## Calculated volume per atom and density of crystals that contain selenium

For this entry we calculated the volume per atom and density of 10 crystals that contain selenium, using PET-OMat-S as implemented in UPET. Keep in mind that the mean atomic mass is fixed by the formula and is not an output of the calculations.

```
crystal      structure  volume per atom (Å³)  density (g/cm³)  mean atomic mass (u)
Sn2Pb3Se4S          Cm                 28.67             6.99                 120.7
SnPb2SeS2         Imm2                 27.43             6.82                 112.7
Zn3TeSe2         P-3m1                 20.98             6.35                  80.3
HfVSe4            Cmmm                 23.82             6.34                  90.9
GaAgHg2SeS3         Cm                 25.37             6.17                  94.2
Ti5Se4            I4/m                 18.38             5.57                  61.7
Ti2SeS           P-6m2                 16.01             5.36                  51.7
Zn5Te2Se2S          Cm                 25.13             5.10                  77.2
Sc2BeP2Se        P-6m2                 22.43             2.96                  40.0
Mg2SeS           F-43m                 24.99             2.65                  39.9
```

The mean atomic mass and the density mostly rise together here, with a few crystals out of step. For GaAgHg2SeS3 and Zn3TeSe2 the rule breaks down. The mean atomic mass is 94.2 u for GaAgHg2SeS3 and 80.3 u for Zn3TeSe2, while the density is 6.17 g/cm³ for GaAgHg2SeS3 and 6.35 g/cm³ for Zn3TeSe2, so the density of GaAgHg2SeS3 is lower. It may look odd that GaAgHg2SeS3 is less dense than Zn3TeSe2 while its atoms are heavier. The explanation is the volume per atom: 25.37 Å³ for GaAgHg2SeS3 against 20.98 Å³ for Zn3TeSe2. Since density is mean atomic mass over volume per atom, the extra room more than makes up for the heavier atoms.